# Calculated mean nearest-neighbour distance, energy above the bulk and maximum atomic spin moment of sheets that contain chromium

The following values are calculated, not measured: mean nearest-neighbour distance, energy above the bulk and maximum atomic spin moment for 10 sheets that contain chromium, obtained with rev-vdW-DF2 in VASP.

| crystal | form | mean nearest-neighbour distance (Å) | energy above the bulk (J/m²) | max. spin moment of an atom (μB) |
|---|---|---|---|---|
| CrAgP2Se6 | 2 layers | 2.3262 | 0.286 | 2.853 |
| CrPCl | single layer | 2.3524 | 0.373 | 2.356 |
| TiCrS4 | single layer | 2.3579 | 0.416 | 2.174 |
| TiCrCl6 | 2 layers | 2.3689 | 0.210 | 2.988 |
| Cr2TeSe | 2 layers | 2.4733 | 0.399 | 0.373 |
| CrAsBr | 2 layers | 2.4783 | 0.401 | 2.450 |
| CrFeBr6 | 2 layers | 2.5075 | 0.236 | 3.740 |
| TaCrSe4 | single layer | 2.5189 | 0.359 | 2.573 |
| CrSiTe3 | single layer | 2.5361 | 0.318 | 3.024 |
| TiCrTe4 | 2 layers | 2.7122 | 0.437 | 2.645 |

There is a general tendency for the energy above the bulk to be lower in crystals whose maximum atomic spin moment is larger, with some departures. This does not hold for TiCrTe4 and CrPCl. Although the maximum atomic spin moment of TiCrTe4 is larger (2.645 μB compared with 2.356 μB), its energy above the bulk is higher (0.437 J/m² compared with 0.373 J/m²). Of the crystals listed, TiCrTe4 has the highest energy above the bulk, at 0.437 J/m², while TiCrCl6 has the lowest, at 0.210 J/m². TiCrCl6 and CrSiTe3 are practically equal in maximum atomic spin moment (2.988 μB, 3.024 μB) yet differ clearly in energy above the bulk (0.210 J/m², 0.318 J/m²).